For 7 crystals that contain molybdenum, the elastic constant C12 and longitudinal speed of sound were computed with PBEsol. The program used was VASP. The table summarises the results.

| crystal | structure | C12 (GPa) | longitudinal speed of sound (km/s) |
|---|---|---|---|
| Ti2MoN3 | I4/mmm | 306 | 8.72 |
| ZrMoC2 | P-6m2 | 192 | 7.91 |
| Co2Mo | P6_3/mmc | 201 | 6.85 |
| RuMoSi | half-Heusler | 191 | 6.55 |
| Nb2Mo | I4/mmm | 144 | 5.66 |
| PtMo3 | Pm-3n | 171 | 5.65 |
| Ta3MoN2 | P3m1 | 148 | 5.56 |

Broadly speaking, the elastic constant C12 increases with the longitudinal speed of sound in this set, so that a higher longitudinal speed of sound generally means a higher elastic constant C12. Not every crystal fits this picture. For ZrMoC2 the longitudinal speed of sound is 7.91 km/s, which is higher than the 6.85 km/s of Co2Mo, but for Co2Mo the elastic constant C12 is 201 GPa, and that of ZrMoC2, 192 GPa, is lower.